The table lists the surface energy, mean nearest-neighbour distance, electron affinity and minimum direct gap of 9 films that contain cadmium. All values were calculated with PBEsol in the unnamed code.

```
crystal,crystal structure,film,surface energy (J/m²),mean nearest-neighbour distance (Å),electron affinity (eV),minimum direct gap (eV)
Mg2CdHgTe4(11-20),P3m1,4.6 Å,0.24,2.73,3.33,2.26
ZnCd3HgTe5(010),Cm,4.5 Å,0.22,2.67,3.43,1.85
Zn4CdTe4Se(100),Imm2,6.4 Å,0.35,2.54,3.73,1.72
Cd3SeS2(100),Imm2,10.4 Å,0.40,2.50,4.41,1.43
Zn2Cd3Te3S2(11-20),R3m,4.3 Å,0.19,2.48,3.41,2.21
Zn4CdTeSe4(11-20),R3m,6.1 Å,0.33,2.44,3.79,1.77
MgCdS2(11-20),P3m1,8.1 Å,0.49,2.42,3.87,2.49
CdAg2SiS4(100),I-42m,11.0 Å,0.68,2.24,5.01,1.38
Zn3CdO4(11-20),P3m1,8.2 Å,0.85,1.95,4.94,0.95
```

The electron affinity and the mean nearest-neighbour distance tend to move in opposite directions. A larger electron affinity usually comes with a smaller mean nearest-neighbour distance. Compare Zn4CdTe4Se(100) and Zn2Cd3Te3S2(11-20). The electron affinity of Zn4CdTe4Se(100) is larger: 3.73 eV against 3.41 eV. But its mean nearest-neighbour distance is larger: 2.54 Å against 2.48 Å. Of all entries, Mg2CdHgTe4(11-20) has the largest mean nearest-neighbour distance: 2.73 Å. At the other end is Zn3CdO4(11-20), with 1.95 Å.